Each row is one of 9 crystals of two elements. The columns give the minimum optical phonon frequency and basal-plane Drude plasma energy. These are calculated values, obtained with r2SCAN in the unnamed code.

\begin{tabular}{lrrr}
\hline
crystal & structure & min. optical phonon at Γ (cm⁻¹) & basal-plane Drude plasma energy (eV) \\
\hline
Zr3Sn & I4/mmm & 127.92 & 4.136 \\
LaC2 & I4/mmm & 282.14 & 5.247 \\
In2Cu & I4/mcm & 68.69 & 8.975 \\
ZrTe & NiAs type & 126.01 & 2.701 \\
Ta2Nb3 & R-3m & 109.43 & 7.139 \\
TaPt2 & I4/mmm & 108.40 & 4.817 \\
CuRh & P-3m1 & 79.54 & 6.682 \\
In2Cu & P4/mmm & 67.61 & 7.962 \\
SrSi2 & I4\_1/amd & 124.66 & 3.894 \\
\hline
\end{tabular}

Among these crystals, the minimum optical phonon frequency of LaC2 is highest, at 282.14 cm⁻¹. The minimum optical phonon frequency of In2Cu (P4/mmm) is lowest, at 67.61 cm⁻¹. As a rule of thumb, a higher minimum optical phonon frequency comes with a lower basal-plane Drude plasma energy in this table. Some crystals do not follow it. LaC2 is an exception. Its minimum optical phonon frequency is higher than that of SrSi2 (282.14 cm⁻¹ against 124.66 cm⁻¹). Yet its basal-plane Drude plasma energy is higher: 5.247 eV against 3.894 eV. Of the crystals listed, 3 contain copper. On average their minimum optical phonon frequency is 71.95 cm⁻¹. The other crystals average 146.43 cm⁻¹.